Ionisation energy and minimum direct gap of films with (11-20) faces

GPAW calculations at the PBE level supplied the ionisation energy and minimum direct gap of the 12 films with (11-20) faces collected here. All geometries had first been relaxed with LDA, a different method from the one used here.

| crystal | crystal structure | film | ionisation energy (eV) | minimum direct gap (eV) |
|---|---|---|---|---|
| AlGaO3(11-20) | R3c | 4.9 Å | 6.8 | 2.13 |
| BN(11-20) | wurtzite | 6.4 Å | 6.3 | 4.02 |
| Na2BrCl(11-20) | R-3m | 15.9 Å | 6.0 | 4.13 |
| Mg2ZnCdO4(11-20) | P3m1 | 8.2 Å | 5.6 | 1.65 |
| CdHgSeS(11-20) | R3m | 8.4 Å | 5.5 | 1.13 |
| GaBP2(11-20) | R3m | 7.0 Å | 5.4 | 1.06 |
| GaInTe2(11-20) | R-3m | 4.2 Å | 5.1 | 0.43 |
| InCuPI(11-20) | R3m | 10.3 Å | 4.9 | 0.95 |
| InCuO2(11-20) | P6_3/mmc | 6.6 Å | 4.5 | 0.37 |
| LiBSe2(11-20) | P3m1 | 8.8 Å | 4.4 | 1.28 |
| Ga2BiAs(11-20) | R3m | 10.5 Å | 4.3 | 0.36 |
| LiZnSb(11-20) | P6_3mc | 8.7 Å | 3.9 | 0.93 |

Of all the crystals listed, AlGaO3(11-20) has the highest ionisation energy (6.8 eV) and LiZnSb(11-20) the lowest ionisation energy (3.9 eV). Crystals with a larger minimum direct gap tend to have a higher ionisation energy as well. The rule does not hold for every pair. LiBSe2(11-20) has a larger minimum direct gap than GaInTe2(11-20) (1.28 eV against 0.43 eV), yet a lower ionisation energy (4.4 eV against 5.1 eV). Comparing Na2BrCl(11-20) with AlGaO3(11-20) gives one more exception. The larger minimum direct gap belongs to Na2BrCl(11-20), at 4.13 eV against 2.13 eV, but its ionisation energy of 6.0 eV is still lower than the 6.8 eV of AlGaO3(11-20).